## Defect formation energy and maximum gap near the Fermi level of point defects in crystals that contain sulfur

For 6 point defects in crystals that contain sulfur, PBE+D4 calculations in CP2K yield the defect formation energy and maximum gap near the Fermi level shown in the table.

| crystal | crystal structure | defect | defect formation energy (eV) | max. gap near the Fermi level (eV) |
|---|---|---|---|---|
| Cd5HgTe3S3 | Pm | Cd vacancy (site 2 of 5), cell of 23 atoms | 2.276 | 0.35 |
| Cd8Te6SeS | Pmm2 | Te vacancy (site 3 of 3), cell of 31 atoms | 2.317 | 1.21 |
| Cd2TeS | R3m | H interstitial, cell of 29 atoms | 1.228 | 0.35 |
| InSb3S6 | R3m | S vacancy (site 1 of 6), cell of 29 atoms | 1.526 | 0.32 |
| Cd4Te2SeS | R3m | Se vacancy, cell of 31 atoms | 2.637 | 0.38 |
| RbLuS2 | R-3m | S interstitial, cell of 29 atoms | 1.316 | 2.32 |

The S interstitial in RbLuS2 has the largest maximum gap near the Fermi level in the table, at 2.32 eV, and the S vacancy in InSb3S6 the smallest, at 0.32 eV. Across the table, the defect formation energy and the maximum gap near the Fermi level vary without a clear connection. The Cd vacancy in Cd5HgTe3S3 and the Te vacancy in Cd8Te6SeS share almost the same defect formation energy (2.276 eV, 2.317 eV) and still differ clearly in maximum gap near the Fermi level (0.35 eV, 1.21 eV). Defect energies refer to neutral defects, with atoms exchanged with the pure elements.